# Calculated formation energy, mean nearest-neighbour distance, band gap and density of crystals that contain nitrogen

This table holds the formation energy, mean nearest-neighbour distance, band gap and density for 10 crystals that contain nitrogen. None of it is measured: the numbers were computed with PBE, using GPAW.

```json
[
  {"crystal": "Nb5MoN6", "structure": "Amm2", "formation energy (eV/atom)": -0.993, "mean nearest-neighbour distance (Å)": 2.1926, "band gap (eV)": 0.0, "density (g/cm³)": 8.45},
  {"crystal": "VN", "structure": "WC type", "formation energy (eV/atom)": -1.118, "mean nearest-neighbour distance (Å)": 2.0686, "band gap (eV)": 0.0, "density (g/cm³)": 6.21},
  {"crystal": "TiNbN2", "structure": "P4/mmm", "formation energy (eV/atom)": -1.349, "mean nearest-neighbour distance (Å)": 2.1610, "band gap (eV)": 0.0, "density (g/cm³)": 6.86},
  {"crystal": "TaMo4CN4", "structure": "P-6m2", "formation energy (eV/atom)": -0.473, "mean nearest-neighbour distance (Å)": 2.1895, "band gap (eV)": 0.0, "density (g/cm³)": 10.15},
  {"crystal": "ZrCrN2", "structure": "P4/mmm", "formation energy (eV/atom)": -1.033, "mean nearest-neighbour distance (Å)": 2.1985, "band gap (eV)": 0.0, "density (g/cm³)": 6.57},
  {"crystal": "ScInN2", "structure": "P-3m1", "formation energy (eV/atom)": -0.776, "mean nearest-neighbour distance (Å)": 2.2911, "band gap (eV)": 0.7, "density (g/cm³)": 6.40},
  {"crystal": "Si2Ge3SnN8", "structure": "R-3m", "formation energy (eV/atom)": -0.069, "mean nearest-neighbour distance (Å)": 1.8877, "band gap (eV)": 1.3, "density (g/cm³)": 5.88},
  {"crystal": "Sr2NF", "structure": "R-3m", "formation energy (eV/atom)": -1.829, "mean nearest-neighbour distance (Å)": 2.6360, "band gap (eV)": 1.5, "density (g/cm³)": 4.47},
  {"crystal": "YAlN2", "structure": "R3m", "formation energy (eV/atom)": -1.134, "mean nearest-neighbour distance (Å)": 2.0047, "band gap (eV)": 1.8, "density (g/cm³)": 4.14},
  {"crystal": "ScAl2BN4", "structure": "Pm", "formation energy (eV/atom)": -1.114, "mean nearest-neighbour distance (Å)": 1.7733, "band gap (eV)": 2.1, "density (g/cm³)": 3.38}
]
```

The density and the band gap mostly move in opposite directions here, with a few crystals out of step. Take ScInN2 (density 6.40 g/cm³, band gap 0.7 eV) and VN (density 6.21 g/cm³, band gap 0.0 eV). The first has the higher density, but its band gap is larger, which goes against the trend.